We calculated the degree of spin polarisation near the Fermi level and net spin moment per atom for 8 crystals that contain tantalum using SCAN in VASP 6.6.1, and the results are gathered in the table. The geometries used here come from an earlier relaxation with PBEsol, not with the method that produced the tabulated values. Keep in mind that the mean atomic mass is simply worked out from the formula and is not an output of the calculations.

| crystal | degree of spin polarisation (%) | net moment per atom (μB) | mean atomic mass (u) |
|---|---|---|---|
| Ta2VRu3Si3 (Amm2) | 21 | 0.190 | 88.9 |
| TaMnSi2Pb2 (C2/m) | 25 | 0.590 | 117.7 |
| TaNbCo4 (F-43m) | 29 | 0.998 | 84.9 |
| TaVSe5 (I4mm) | 61 | 0.117 | 89.5 |
| TiTaO4 (Cmmm) | 71 | 0.133 | 48.8 |
| Sr2TaRuO6 (P4/mmm) | 84 | 0.108 | 55.3 |
| TaRuPb2O6 (P4/mmm) | 93 | 0.101 | 79.2 |
| TiTaN2O (Fmmm) | 97 | 0.200 | 54.6 |

The highest degree of spin polarisation near the Fermi level in the table belongs to TiTaN2O, at 97 %. At the other end, Ta2VRu3Si3 has the lowest degree of spin polarisation near the Fermi level, at 21 %. Looking down the table, you will see that a lower mean atomic mass mostly comes with a higher degree of spin polarisation near the Fermi level, although not in every case. TaRuPb2O6 runs against this trend. Its degree of spin polarisation near the Fermi level is higher than that of TiTaO4 (93 % against 71 %), yet its mean atomic mass is higher (79.2 u against 48.8 u). Among these crystals, 4 contain oxygen. Their mean degree of spin polarisation near the Fermi level is 86 %, while the rest have a mean degree of spin polarisation near the Fermi level of 34 %.